This table collects calculated values for 7 crystals of the CsCl type that contain ruthenium. The properties shown are density of states near the Fermi level, mean nearest-neighbour distance and Fermi velocity, and every value comes from PBEsol calculations in CP2K.

| crystal | DOS within 0.2 eV of the Fermi level (states/eV per atom) | mean nearest-neighbour distance (Å) | mean Fermi velocity (×10⁵ m/s) |
|---|---|---|---|
| ZrRu | 0.31 | 2.81 | 7.0 |
| HfRu | 0.22 | 2.78 | 7.5 |
| NbRu | 1.54 | 2.72 | 3.4 |
| RhRu | 1.97 | 2.63 | 3.1 |
| GaRu | 0.89 | 2.60 | 4.9 |
| AlRu | 0.78 | 2.59 | 5.7 |
| CuRu | 1.17 | 2.53 | 4.0 |

Among these crystals, the Fermi velocity is highest for HfRu, where it reaches 7.5 ×10⁵ m/s. It is lowest for RhRu, at 3.1 ×10⁵ m/s. Sorted by Fermi velocity, the crystals follow exactly the reverse sequence of the one we get when sorting by density of states near the Fermi level. This holds for every crystal in the table.